**Calculated values: volume per atom and band gap of crystals that contain sulfur**

Calculations with WC in SIESTA 5.4.2 supplied the volume per atom and band gap of the 19 crystals that contain sulfur shown in the table.

| crystal | structure | volume per atom (Å³) | band gap (eV) |
|---|---|---|---|
| HfTi3S8 | Cmmm | 19.78 | 0.0 |
| CuSeS | Pca2_1 | 17.11 | 0.0 |
| Mg3CdSe2S2 | Pm | 25.43 | 2.0 |
| PbSbS2Br | C2/m | 28.08 | 1.1 |
| Cd2PbS3 | Cmmm | 24.57 | 0.0 |
| GeBiSbS4 | I-4m2 | 23.77 | 0.0 |
| Cu2SnS3 | Cc | 19.84 | 0.0 |
| NaS | CsCl type | 19.19 | 0.0 |
| ZnHgS2 | P-4m2 | 22.66 | 0.6 |
| MgCd2Se2S | P3m1 | 20.82 | 0.3 |
| MnAsS | Pnma | 19.80 | 0.0 |
| Ni6SbS2 | I4mm | 13.10 | 0.0 |
| GaCuS2 | Ama2 | 18.66 | 0.0 |
| Cd4TeS3 | Pmm2 | 27.01 | 0.5 |
| PtTeS | F-43m | 24.58 | 0.6 |
| Cd4Se3S | P-43m | 26.96 | 0.7 |
| Zn2SeS | R-3m | 17.36 | 0.0 |
| AgBiS2 | R-3m | 21.45 | 0.3 |
| Pb2SeS | R-3m | 27.55 | 0.3 |

On the whole, the band gap increases with the volume per atom, though the trend admits exceptions. Cd2PbS3 has a larger volume per atom than MgCd2Se2S (24.57 Å³ against 20.82 Å³), yet its band gap is smaller, at 0.0 eV against 0.3 eV. The mean volume per atom is 26.73 Å³ for the 3 crystals that contain lead and 21.09 Å³ for all other crystals in the table. Among the crystals listed, PbSbS2Br has the largest volume per atom, at 28.08 Å³, and Ni6SbS2 the smallest volume per atom, at 13.10 Å³.